Here are 12 crystals with the rock-salt structure with their band gaps. The values were calculated with RPBE, using Elk 10.4.9. The crystal structures themselves had been relaxed beforehand with a different method, PBEsol. Unlike the other columns, the mean atomic mass is simply worked out from the formula and is not a computed result.

| crystal | band gap (eV) | mean atomic mass (u) |
|---|---|---|
| PbTe | 0.76 | 167.4 |
| PbSe | 0.32 | 143.1 |
| PbS | 0.38 | 119.6 |
| BaSe | 2.07 | 108.2 |
| HfN | 0.00 | 96.2 |
| BaS | 2.32 | 84.7 |
| KI | 4.33 | 83.0 |
| NbP | 0.00 | 61.9 |
| KBr | 4.83 | 59.5 |
| NbN | 0.00 | 53.5 |
| TiN | 0.00 | 30.9 |
| LiH | 3.17 | 4.0 |

Look at PbS 0.38 eV, PbSe 0.32 eV, PbTe 0.76 eV, where just one element goes down the periodic table within its group. The band gap does not move in one direction along the series. I could not find any clear connection between the mean atomic mass and the band gap in these crystals. Averaged over the 3 crystals that contain nitrogen, the band gap is 0.00 eV. For the remaining crystals the mean is 2.02 eV. Expect RPBE band gaps to be smaller than what is measured, as is usually the case.